# Results for crystals that contain aluminium: density and volume per atom

For 10 crystals that contain aluminium, the density and volume per atom were calculated with PBE using VASP 6.6.1, and the results are given below. The mean atomic mass listed in the table follows from the formula of each crystal rather than from the computed results.

```
crystal           mean atomic mass (u)  density (g/cm³)  volume per atom (Å³)
Al3Pt (P6/mmm)                      69              5.5                  21.0
AlCo (rock salt)                    43              5.2                  13.7
AlGa3Sb4 (I-42m)                    90              5.0                  30.0
CrAl5N6 (P-3m1)                     23              4.4                   8.4
CrAl3N4 (P-43m)                     24              3.6                  10.9
NbAl2C2 (P6/mmm)                    34              3.2                  17.9
Al3B2N (Cmmm)                       19              2.6                  12.5
LiAl3O (P3m1)                       21              2.6                  13.5
AlP (Imm2)                          29              2.3                  20.9
Li2AlO (C2/m)                       14              1.9                  12.7
```

Among the listed crystals, the density of Al3Pt is highest and that of Li2AlO is lowest, with 5.5 g/cm³ and 1.9 g/cm³ respectively. A tendency is seen for the mean atomic mass to be higher where the density is higher. Against this tendency, the mean atomic mass of CrAl5N6 (23 u) is lower than that of NbAl2C2 (34 u), even though the density of CrAl5N6 (4.4 g/cm³) is higher than that of NbAl2C2 (3.2 g/cm³). The lower density of NbAl2C2 compared with CrAl5N6 is explained by its volume per atom, 17.9 Å³ against 8.4 Å³, which outweighs its heavier atoms.